**Band gap and lattice parameter a of crystals of space group Fm-3m that contain oxygen**

Each row is one of 9 crystals of space group Fm-3m that contain oxygen. The band gap and lattice parameter a come from calculations with r2SCAN. The program was the unnamed code.

```
crystal	band gap (eV)	a (Å)
Mg2Sc6O	0.0	9.0965
Ba2ZrSnO6	4.8	8.3314
Ba2HfTaO6	0.0	8.2663
NaLaZr2O6	3.1	8.2375
Sr2ZrSnO6	5.0	8.2036
Ca2ZrSnO6	4.5	8.1250
TaFePb2O6	1.3	8.0007
Sr2MgReO6	0.0	7.8840
LiOsSn2O6	0.0	7.8030
```

These crystals show no clear relation between band gap and lattice parameter a. Down one group the band gap follows no single direction: Ca2ZrSnO6 4.5 eV, Sr2ZrSnO6 5.0 eV, Ba2ZrSnO6 4.8 eV.